Computed values of formation energy, maximum atomic spin moment and degree of spin polarisation near the Fermi level for crystals that contain manganese

This table records the formation energy, maximum atomic spin moment and degree of spin polarisation near the Fermi level calculated for 8 crystals that contain manganese. VASP was used with rev-vdW-DF2 throughout.

```
crystal,structure,formation energy (eV/atom),max. spin moment of an atom (μB),degree of spin polarisation (%)
MnPb,P2_13,0.5509,3.2,47
MnSn,P2_13,0.1538,2.4,32
MnGe,P2_13,-0.1293,2.1,4
Mn2Ge2TeSe3,Pm,-0.1622,4.3,16
MnTe2,P6_3mc,-0.1857,2.9,20
MnSi,P2_13,-0.4646,1.0,40
Mn2SeS,P4mm,-0.4670,1.4,0
Mn2TlS2,I4/mmm,-0.4939,0.8,37
```

The formation energy ranged from -0.4939 eV/atom for Mn2TlS2 to 0.5509 eV/atom for MnPb. Where the maximum atomic spin moment was larger, the formation energy was usually higher too.

Mn2Ge2TeSe3 and MnSn went against this. With a maximum atomic spin moment of 4.3 μB, Mn2Ge2TeSe3 exceeded MnSn, at 2.4 μB, yet the formation energy of Mn2Ge2TeSe3 was -0.1622 eV/atom and thus lower than the 0.1538 eV/atom of MnSn. A further exception was found for MnTe2 and MnGe: MnTe2 had the larger maximum atomic spin moment (2.9 μB against 2.1 μB), yet its formation energy was lower than that of MnGe (-0.1857 eV/atom against -0.1293 eV/atom).